The following table summarises formation energy, mean nearest-neighbour distance and density for 11 crystals that contain silver. The values were computed in VASP at the PBEsol level.

```
crystal             formation energy (eV/atom)  mean nearest-neighbour distance (Å)  density (g/cm³)
TaNbAg2O6 (R3)                           −1.99                               2.0225            8.125
LiAgF (C2/m)                             −1.59                               2.1453            5.325
Al3Cu3Ag2 (C2/m)                         −0.08                               2.5453            7.163
Ag3Rh (Cu3Au type)                        0.24                               2.8153           11.222
GaInAg7Au (Pm)                           −0.01                               2.8429           10.949
AgSn (WC type)                            0.08                               2.9571            8.791
BeAg2PbSe4 (I-4)                         −0.25                               2.3779            6.323
In2CuAgS4 (I-4)                          −0.47                               2.3617            4.939
Li2AgSb (F-43m)                          −0.48                               2.8340            5.770
Mn4AgO8 (R-3m)                           −1.53                               1.9470            4.803
AgAuPd2 (Pmm2)                           −0.05                               2.7860           13.752
```

A higher density mostly goes with a higher formation energy. An exception is seen for TaNbAg2O6 and In2CuAgS4: TaNbAg2O6 has the higher density of the two (8.125 g/cm³ against 4.939 g/cm³), yet its formation energy is lower (−1.99 eV/atom against −0.47 eV/atom). Of the crystals listed, AgAuPd2 has the highest density, at 13.752 g/cm³, and Mn4AgO8 the lowest, at 4.803 g/cm³.